The electron affinity, ionisation energy and minimum direct gap of films that contain tin

We have now completed HSE06@PBE calculations in GPAW 26.7.0 for 12 films that contain tin, and the table below gives the resulting electron affinity, ionisation energy and minimum direct gap for each of them. Structural relaxation had already been carried out with r2SCAN before these values were calculated.

```
crystal	crystal structure	film	electron affinity (eV)	ionisation energy (eV)	minimum direct gap (eV)
BaSnS2(010)	P2_1/c	12.5 Å	1.656	4.31	2.72
ZnSn2O3(100)	C2/m	8.9 Å	2.752	5.49	2.93
Si2Ge3Sn(100)	I-4m2	8.1 Å, H-capped	3.182	4.66	1.47
Mg2SnS3(10-10)	P-3m1	6.6 Å	3.272	6.24	3.07
Sn3TeSe2(11-20)	P-3m1	8.7 Å	3.646	4.79	1.25
Si3Sn(010)	Fmm2	19.3 Å, H-capped	3.676	4.59	1.06
CdSnP2(110)	I-42d	4.2 Å	3.937	5.97	2.08
HfSnO4(001)	P2_1/m	13.6 Å	4.030	7.88	3.85
ZnSnAsP(010)	Cc	8.1 Å	4.191	5.42	1.59
Rb2SnBr6(111)	Fm-3m	6.1 Å	4.357	7.20	2.85
BeCdSn2P4(100)	I-4	14.2 Å	4.501	5.03	0.72
SnSiO4(010)	Cmmm	9.7 Å	5.098	8.29	3.25
```

The largest minimum direct gap in the table belongs to HfSnO4(001) (3.85 eV), and the smallest to BeCdSn2P4(100) (0.72 eV). Looking across the table, the minimum direct gap and the ionisation energy mostly move together, so that a larger minimum direct gap usually comes with a higher ionisation energy.

The comparison between BaSnS2(010) and BeCdSn2P4(100) runs the other way. Although the minimum direct gap of BaSnS2(010) is larger, at 2.72 eV against 0.72 eV, its ionisation energy is lower, at 4.31 eV against 5.03 eV. Taking the mean minimum direct gap separately, we obtain 3.34 eV for the 3 crystals that contain oxygen and 1.87 eV for all others.